**A table of ruthenium vacancies with their outward shift of the neighbours and maximum shift of a host atom**

Each row is one of 10 ruthenium vacancies. The outward shift of the neighbours and maximum shift of a host atom come from calculations with PET-OMat-S. The program was UPET.

```
crystal	crystal structure	defect	mean outward shift of neighbours (Å)	max. shift of a host atom (Å)
PdRuSi4	R-3m	Ru vacancy, cell of 23 atoms	-0.19	1.41
RuP2	Pnnm	Ru vacancy, cell of 23 atoms	-0.10	0.23
ThRu3B2	P6/mmm	Ru vacancy, cell of 35 atoms	0.00	0.20
CuAgRu	I4mm	Ru vacancy, cell of 26 atoms	-0.03	0.18
Al2Ru	Fddd	Ru vacancy, cell of 23 atoms	0.00	0.08
RuReB4	P-6m2	Ru vacancy, cell of 23 atoms	-0.04	0.06
BaCuRuAs2	I-4m2	Ru vacancy, cell of 24 atoms	0.03	0.06
Pt3Ru5	Pmm2	Ru vacancy (site 1 of 5), cell of 31 atoms	-0.02	0.06
RuMo	WC type	Ru vacancy, cell of 35 atoms	0.00	0.05
AlRu	CsCl type	Ru vacancy, cell of 31 atoms	0.03	0.03
```

On the whole, a crystal with a larger outward shift of the neighbours has a smaller maximum shift of a host atom. This is a tendency, not a law. Compare the Ru vacancy in ThRu3B2 and the Ru vacancy in RuReB4. The Ru vacancy in ThRu3B2 has the larger outward shift of the neighbours, 0.00 Å against -0.04 Å. But its maximum shift of a host atom, 0.20 Å, is larger than the 0.06 Å of the Ru vacancy in RuReB4.